## Point defects in crystals that contain hafnium and their maximum atomic spin moment and maximum gap near the Fermi level

Here we collect the maximum atomic spin moment and maximum gap near the Fermi level of 6 point defects in crystals that contain hafnium. The values come from calculations with SCAN, run in VASP. These calculations start from structures relaxed beforehand with PBE.

| crystal | crystal structure | defect | max. spin moment of an atom (μB) | max. gap near the Fermi level (eV) |
|---|---|---|---|---|
| HfTiGe2O8 | I-4m2 | Al-doped, cell of 24 atoms | 0.15 | 3.074 |
| HfGeSn2N4 | Cm | V-doped, cell of 32 atoms | 0.87 | 0.837 |
| HfSiO4 | I-4m2 | Al-doped, +1% biaxial strain in the (001) plane, cell of 24 atoms | 0.14 | 5.081 |
| HfSnO4 | Cmmm | Sn vacancy, +1.6% biaxial strain in the (100) plane, cell of 23 atoms | 0.70 | 1.996 |
| Zr3HfO8 | I-42m | Nb-doped, cell of 24 atoms | 0.86 | 3.056 |
| ZrHfO4 | P-4m2 | Zr vacancy, cell of 23 atoms | 0.67 | 3.059 |

Crystals with a larger maximum atomic spin moment mostly have a smaller maximum gap near the Fermi level. Nb-doped Zr3HfO8 and the Sn vacancy in HfSnO4 go against this trend. Nb-doped Zr3HfO8 has the larger maximum atomic spin moment of the two, 0.86 μB against 0.70 μB. Yet its maximum gap near the Fermi level is larger: 3.056 eV against 1.996 eV. The maximum gap near the Fermi level is largest for Al-doped HfSiO4, at 5.081 eV. It is smallest for V-doped HfGeSn2N4, at 0.837 eV. With 0.87 μB and 0.86 μB, V-doped HfGeSn2N4 and Nb-doped Zr3HfO8 hardly differ in maximum atomic spin moment. In maximum gap near the Fermi level they clearly do, with 0.837 eV and 3.056 eV.